### Computed degree of spin polarisation near the Fermi level, maximum atomic spin moment and density of states near the Fermi level of crystals of the CsCl type

For 7 crystals of the CsCl type, the degree of spin polarisation near the Fermi level, maximum atomic spin moment and density of states near the Fermi level given here were obtained from calculations with PBE, performed in PySCF. The atomic positions and cell shapes were taken from earlier relaxations carried out with PBEsol.

```
crystal  degree of spin polarisation (%)  max. spin moment of an atom (μB)  DOS within 0.2 eV of the Fermi level (states/eV per atom)
CoSi                                58.1                               0.7                                                       0.74
ErMg                                84.1                               2.5                                                       5.74
ErZn                                 6.7                               3.1                                                       0.98
NdCd                                69.6                               3.8                                                       1.84
DyMg                                85.8                               5.5                                                       6.91
GdGa                                13.2                               7.1                                                       0.41
GdZn                                18.4                               7.4                                                       0.63
```

In general, the degree of spin polarisation near the Fermi level tends to be higher where the density of states near the Fermi level is higher. ErZn and GdZn do not follow the tendency. The density of states near the Fermi level is 0.98 states/eV per atom for ErZn and 0.63 states/eV per atom for GdZn, so higher for ErZn, while the degree of spin polarisation near the Fermi level of ErZn (6.7 %) is lower than that of GdZn (18.4 %).